**Distance to the site's neighbours and change in volume per atom for chlorine-doped crystals**

Calculated distance to the site's neighbours and change in volume per atom of 13 chlorine-doped crystals are given below. Method: SevenNet-l3i5. Program: SevenNet 0.13.0.

| crystal | crystal structure | defect | mean distance to neighbours (Å) | change in volume (%) |
|---|---|---|---|---|
| MgZn5O6 | P3m1 | Cl-doped, cell of 36 atoms | 2.419 | 3.36 |
| GeNi2O4 | spinel | Cl-doped, cell of 56 atoms | 2.259 | 2.32 |
| La5Sn3O | I4/mcm | Cl-doped, cell of 36 atoms | 2.735 | 0.95 |
| KI | rock salt | Cl-doped, cell of 32 atoms | 3.376 | −1.71 |
| LaCuSO | P4/nmm | Cl-doped, cell of 32 atoms | 3.091 | 2.03 |
| MgZn3O4 | P3m1 | Cl-doped, cell of 32 atoms | 2.405 | 3.66 |
| Y2CO | R-3m | Cl-doped, cell of 28 atoms | 2.697 | 3.35 |
| Mg2SeS | P3m1 | Cl-doped, cell of 32 atoms | 2.637 | −0.24 |
| AlAgO2 | P6_3/mmc | Cl-doped, cell of 32 atoms | 2.339 | 4.02 |
| Sr2ZrHfO6 | I4/m | Cl-doped, cell of 40 atoms | 2.477 | 2.75 |
| Fe2TeSe | P-6m2 | Cl-doped, cell of 32 atoms | 2.724 | 0.77 |
| La6In2CO | P4/mmm | Cl-doped, cell of 40 atoms | 2.864 | 2.47 |
| ZrHfSi2O8 | I-4 | Cl-doped, cell of 24 atoms | 2.382 | 4.65 |

Change in volume per atom and distance to the site's neighbours tend to move in opposite directions: where change in volume per atom is larger, distance to the site's neighbours is mostly smaller. Compare Cl-doped MgZn5O6 and Cl-doped GeNi2O4: change in volume per atom 3.36 % against 2.32 %, distance to the site's neighbours 2.419 Å against 2.259 Å. Here the larger change in volume per atom comes with a distance to the site's neighbours that is larger. Crystals that contain oxygen (10 of them) average 2.567 Å in distance to the site's neighbours. The remaining crystals average 2.912 Å.